**Single layers: energy above the bulk and band gap**

Listed below are the energy above the bulk and band gap of 14 single layers. All values were calculated with HSE06+D3 using VASP.

```
crystal    energy above the bulk (J/m²)  band gap (eV)
PdPt3S8                             0.3            2.0
SiSbTe3                             0.2            1.6
InGeTe3                             0.2            1.6
HfSe2                               0.2            1.3
FeSn2C6N6                           0.2            5.1
Al2Si4O11                           0.2            6.3
HfW2O8                              0.4            5.4
Bi2Te3                              0.2            1.3
Mo2SeS3                             0.4            2.2
GeSbTe3                             0.2            1.2
InBr3                               0.1            4.2
Sn4TeS7                             0.2            1.6
Mo4Se7S                             0.3            2.1
CaCl2O4                             0.2            4.9
```

The band gap ranges from 1.2 eV for GeSbTe3 to 6.3 eV for Al2Si4O11. The energy above the bulk and the band gap do not appear to be related in any clear way here. Crystals that contain oxygen, 3 in number, have a mean band gap of 5.5 eV. For the others the mean is 2.2 eV.